This table reports calculated Young's modulus, bulk modulus and lattice parameter c for 7 crystals of space group I4mm that contain antimony. The calculations used PET-OMAD-S in UPET.

| crystal | Young's modulus (GPa) | bulk modulus (GPa) | c (Å) |
|---|---|---|---|
| K4Mg4SbP3 | 43.7 | 27 | 15.47 |
| KNa3Mg4Sb4 | 34.8 | 26 | 15.57 |
| K4Mg4Sb3P | 36.6 | 23 | 16.14 |
| K3NaMg4Sb4 | 35.1 | 24 | 16.19 |
| Pt6GeSb | 98.8 | 194 | 16.62 |
| Pt6BiSb | 117.9 | 168 | 17.26 |
| Ba4BiSb | 34.8 | 23 | 18.88 |

For the majority of entries, a higher bulk modulus is accompanied by a higher Young's modulus. KNa3Mg4Sb4 and K4Mg4Sb3P run counter to this trend. The bulk modulus is 26 GPa for KNa3Mg4Sb4 and 23 GPa for K4Mg4Sb3P, whereas the Young's modulus is 34.8 GPa and 36.6 GPa, so that the Young's modulus of KNa3Mg4Sb4 is lower despite its higher bulk modulus. The mean bulk modulus is 25 GPa among the 4 crystals that contain potassium and 128 GPa among the remainder.